# Crystals of space group I4/mmm that contain silicon and their lattice parameter a and density of states near the Fermi level

For each of 6 crystals of space group I4/mmm that contain silicon, the lattice parameter a and density of states near the Fermi level were calculated using WC as implemented in SIESTA, and the results are collected in the following table.

```
crystal    a (Å)  DOS within 0.2 eV of the Fermi level (states/eV per atom)
MoSi2     3.2051                                                      0.087
YRu2Si2   4.1482                                                      0.534
ZrNi2Si2  3.7436                                                      0.596
NbSi2     3.2642                                                      0.314
TiSi2     3.1766                                                      0.757
WSi2      3.2123                                                      0.084
```

The values of lattice parameter a span the interval between 3.1766 Å, for TiSi2, and 4.1482 Å, for YRu2Si2. For the crystals considered here, knowing the lattice parameter a gives little indication of the density of states near the Fermi level. A similar lattice parameter a does not imply a similar density of states near the Fermi level: TiSi2 and WSi2 have a lattice parameter a of 3.1766 Å and 3.2123 Å respectively, whereas their densities of states near the Fermi level are 0.757 states/eV per atom and 0.084 states/eV per atom.